**The minimum direct gaps of crystals of space group I-4m2 from calculation**

The calculations used PBE0@PBE as implemented in GPAW. They were carried out for 11 crystals of space group I-4m2. The table gives the resulting minimum direct gaps. The geometries come from a prior relaxation with PBEsol. The mean atomic mass is not a result of the calculations. It follows from the formula.

| crystal | minimum direct gap (eV) | mean atomic mass (u) |
|---|---|---|
| Hf2SiGeO8 | 7.624 | 48.8 |
| Lu2AsPO8 | 7.103 | 48.7 |
| ZrHfO4 | 7.005 | 55.6 |
| ZrHfGe2O8 | 7.001 | 45.2 |
| AlB2N3 | 5.671 | 15.1 |
| Zn2CdS3 | 3.479 | 56.6 |
| Ca4SbBr2N | 3.164 | 57.0 |
| ZnCd2S3 | 3.036 | 64.4 |
| AlGa2AsP2 | 2.843 | 50.5 |
| Zn2HgS3 | 2.720 | 71.3 |
| GaIn2P3 | 2.290 | 65.4 |

Where the minimum direct gap is larger, the mean atomic mass is mostly lower. Hf2SiGeO8 does not fit this pattern when set beside AlB2N3. Its minimum direct gap is larger, 7.624 eV against 5.671 eV. Its mean atomic mass is higher, 48.8 u against 15.1 u. The tendency also fails for Zn2CdS3 relative to AlGa2AsP2. Here Zn2CdS3 is the crystal with the larger minimum direct gap, 3.479 eV as opposed to 2.843 eV. Its mean atomic mass, however, is higher than that of AlGa2AsP2, with 56.6 u as opposed to 50.5 u. Split the table into the 4 crystals that contain oxygen and the others. The mean minimum direct gap is 7.183 eV in the first group. It is 3.315 eV in the second.